The table summarizes LDA results from GPAW 26.7.0 for the density, minimum direct gap and volume per atom of 12 crystals that contain lithium. Note on the columns: the mean atomic mass is derived from the formula, not from the calculations.

| crystal | structure | density (g/cm³) | mean atomic mass (u) | minimum direct gap (eV) | volume per atom (Å³) |
|---|---|---|---|---|---|
| LiI | rock salt | 4.504 | 67 | 4.476 | 24.7 |
| LiMgSb | half-Heusler | 3.666 | 51 | 1.869 | 23.1 |
| LiYSe2 | R-3m | 4.902 | 63 | 2.501 | 21.5 |
| Li2ICl | R-3m | 3.634 | 44 | 3.156 | 20.1 |
| NaLi2Bi | Heusler | 5.168 | 61 | 0.761 | 19.8 |
| LiAl2AgS4 | I-4 | 3.156 | 37 | 2.886 | 19.5 |
| Li2CuSb | F-43m | 5.634 | 50 | 1.174 | 14.7 |
| LiSbO2 | P4mm | 4.818 | 40 | 1.715 | 13.8 |
| Li3BiO4 | I-43m | 6.162 | 37 | 1.461 | 9.9 |
| LiMgN | half-Heusler | 2.536 | 15 | 2.737 | 9.9 |
| LiGeBO4 | I-4 | 3.741 | 22 | 5.012 | 9.8 |
| LiHF2 | R-3m | 2.390 | 11 | 8.329 | 8.0 |

The largest minimum direct gap in the table belongs to LiHF2 (8.329 eV), and the smallest to NaLi2Bi (0.761 eV). In this set the minimum direct gap and the density pull in opposite directions: where the minimum direct gap is larger, the density is mostly lower. Still, there are departures from the trend, such as LiGeBO4 and LiMgN. Here LiGeBO4 has the larger minimum direct gap, at 5.012 eV against 2.737 eV, while its density is higher, at 3.741 g/cm³ against 2.536 g/cm³. We see a further exception when comparing LiI with LiMgSb. The minimum direct gap is larger for LiI than for LiMgSb (4.476 eV and 1.869 eV), whereas the density of LiI, 4.504 g/cm³, is higher than the 3.666 g/cm³ of LiMgSb. Splitting the table helps here: the 3 crystals that contain antimony average 1.586 eV in minimum direct gap, the remaining ones 3.480 eV.

LDA usually gives volumes slightly smaller than measured ones, and so densities that are slightly too high.